What follows is a table of volume per atom and formation energy for 7 crystals that contain gold, computed with PET-OMAD-S in UPET.

```
crystal	structure	volume per atom (Å³)	formation energy (eV/atom)
Lu2Au2GeSn	P3m1	20.8	-0.77
In4Cu3Au	P2/m	19.3	-0.03
YAuSn	P6_3mc	22.7	-0.90
CaAuP	half-Heusler	21.4	-0.62
CuAu2PS4	I-4	19.0	-0.10
V3Au	Cu3Au type	13.9	0.03
AgAuS	Cmcm	19.8	0.07
```

There is a tendency for a higher formation energy to go with a smaller volume per atom. It is a tendency, not a strict rule. An example that does not fit is AgAuS, whose formation energy of 0.07 eV/atom is higher than the −0.10 eV/atom of CuAu2PS4, while its volume per atom, at 19.8 Å³, is larger than the 19.0 Å³ of CuAu2PS4. The volume per atom is largest for YAuSn (22.7 Å³) and smallest for V3Au (13.9 Å³).